Below are the calculated surface energy and mean nearest-neighbour distance of 13 films with (100) faces that contain germanium. The calculations used SevenNet-l3i5 as implemented in SevenNet.

| crystal | crystal structure | film | surface energy (J/m²) | mean nearest-neighbour distance (Å) |
|---|---|---|---|---|
| Sc2GeTe3Se(100) | Imm2 | 8.7 Å | 0.2 | 2.716 |
| SiGeN2O(100) | P2_1 | 19.2 Å | 1.7 | 1.698 |
| PtGe(100) | Pnma | 11.5 Å | 1.1 | 2.513 |
| NbWGe4(100) | C2/m | 12.5 Å | 0.6 | 2.712 |
| PtGe2(100) | Pnnm | 11.6 Å | 1.2 | 2.487 |
| SrSc2HfGe2(100) | I4mm | 8.5 Å | 0.7 | 2.828 |
| CoNiSiGe(100) | P2_1 | 9.2 Å | 1.0 | 2.298 |
| SrCu2Ge2(100) | I4/mmm | 8.4 Å | 0.8 | 2.590 |
| TiNbSi3Ge(100) | C2 | 4.2 Å | 1.5 | 2.572 |
| NiIrGe2(100) | Pmn2_1 | 7.3 Å | 1.2 | 2.414 |
| MnFeGe2(100) | P2_1 | 4.6 Å | 0.8 | 2.357 |
| NaAlGe(100) | P4/nmm | 4.2 Å | 0.5 | 2.692 |
| PdIrGe(100) | P4/nmm | 7.7 Å | 1.2 | 2.512 |

In most pairs of crystals, the one with the larger mean nearest-neighbour distance has the lower surface energy. A departure from this pattern is seen for TiNbSi3Ge(100) and CoNiSiGe(100). Their mean nearest-neighbour distances are 2.572 Å and 2.298 Å, so TiNbSi3Ge(100) has the larger mean nearest-neighbour distance, but the surface energies are 1.5 J/m² and 1.0 J/m², so the surface energy of TiNbSi3Ge(100) is higher.